In this table you will find 17 crystals of space group P-31m that contain oxygen. I computed their bulk modulus, lattice parameter c, mean nearest-neighbour distance and Debye temperature with PBEsol, running VASP 6.6.1.

| crystal | bulk modulus (GPa) | c (Å) | mean nearest-neighbour distance (Å) | elastic Debye temperature (K) |
|---|---|---|---|---|
| Tl2MoO6 | 163 | 4.496 | 1.998 | 363.53 |
| SrBi2O6 | 80 | 5.345 | 2.170 | 300.28 |
| CdAs2O6 | 145 | 4.889 | 1.902 | 491.15 |
| NiP2O6 | 208 | 4.358 | 1.744 | 844.52 |
| PbSb2O6 | 102 | 5.366 | 2.070 | 351.30 |
| GaSiO3 | 149 | 6.069 | 1.809 | 618.48 |
| NiSb2O6 | 147 | 4.376 | 2.018 | 481.44 |
| CaTa2O6 | 112 | 4.952 | 2.034 | 386.95 |
| LiGaPb2O6 | 138 | 4.710 | 2.059 | 399.80 |
| BaSb2O6 | 94 | 5.750 | 2.085 | 362.24 |
| NiAs2O6 | 172 | 4.387 | 1.875 | 615.19 |
| SrAs2O6 | 120 | 5.436 | 1.927 | 506.69 |
| SrPt2O6 | 98 | 5.251 | 2.033 | 301.72 |
| HgAs2O6 | 139 | 5.009 | 1.911 | 360.68 |
| BaW2O6 | 93 | 5.430 | 2.051 | 235.58 |
| GeSb2O6 | 112 | 4.864 | 2.048 | 412.84 |
| PbAs2O6 | 124 | 5.477 | 1.932 | 425.63 |

The bulk modulus ranges from 80 GPa for SrBi2O6 up to 208 GPa for NiP2O6. As a rough rule, the larger the mean nearest-neighbour distance, the lower the bulk modulus, with some exceptions. Not every pair fits. For LiGaPb2O6 and SrPt2O6 the mean nearest-neighbour distance is 2.059 Å and 2.033 Å, the bulk modulus 138 GPa and 98 GPa, so LiGaPb2O6 has the higher bulk modulus in spite of its larger mean nearest-neighbour distance. Consider NiP2O6 208 GPa, NiAs2O6 172 GPa, NiSb2O6 147 GPa. Each step replaces an element by the next one down the same group, and each step lowers the bulk modulus.